Debye temperature, longitudinal speed of sound and density of crystals of space group Pmm2 that contain carbon

Here are 7 crystals of space group Pmm2 that contain carbon with their Debye temperature, longitudinal speed of sound and density. The values come from r2SCAN calculations run in the unnamed plane-wave code.

```
crystal	elastic Debye temperature (K)	longitudinal speed of sound (km/s)	density (g/cm³)
TiWC2	554	6.80	10.00
TaMoC2	594	7.07	11.45
TaW2MoC4	630	7.11	13.50
TaNbCN	612	7.13	11.18
VWC2	654	7.41	10.92
RuW2MoC4	679	7.56	12.45
VW2MoC4	679	7.59	11.54
```

- Of all the crystals here, TiWC2 has the lowest longitudinal speed of sound, 6.80 km/s, and VW2MoC4 the highest, 7.59 km/s.
- As a rule, though with exceptions, the longitudinal speed of sound is higher where the Debye temperature is higher.
- This does not hold for TaW2MoC4 and TaNbCN, though: the Debye temperature of TaW2MoC4 is higher (630 K compared with 612 K), yet its longitudinal speed of sound is lower than that of TaNbCN (7.11 km/s compared with 7.13 km/s).